The gap between filled and empty levels and maximum atomic spin moment of 6 point defects in crystals that contain selenium are tabulated below. I obtained them from calculations with r2SCAN+D3(BJ), carried out in VASP 6.6.1. The crystal structures were relaxed beforehand with PBEsol.

| crystal | crystal structure | defect | gap between filled and empty levels (eV) | max. spin moment of an atom (μB) |
|---|---|---|---|---|
| Cd2SeS | R3m | 14.3% Sb | 0.0 | 0.219 |
| K2Se | I4/mmm | P-doped, +1.5% biaxial strain in the (001) plane, cell of 24 atoms | 0.7 | 0.326 |
| Se3S | P3_121 | I-doped, cell of 36 atoms | 0.5 | 0.359 |
| SrMgSe2 | R-3m | 25% Br, −1.5% biaxial strain in the (0001) plane | 0.0 | 0.131 |
| Na6ZnSe4 | P6_3mc | P-doped, cell of 44 atoms | 0.0 | 0.312 |
| ZnSe | I-4m2 | H interstitial, +1.2% biaxial strain in the (001) plane, cell of 33 atoms | 0.1 | 0.253 |

In general, a larger maximum atomic spin moment goes with a larger gap between filled and empty levels in this set, with some exceptions. An example against the trend: I-doped Se3S has a larger maximum atomic spin moment than P-doped K2Se, 0.359 μB compared with 0.326 μB, and still a smaller gap between filled and empty levels, 0.5 eV compared with 0.7 eV.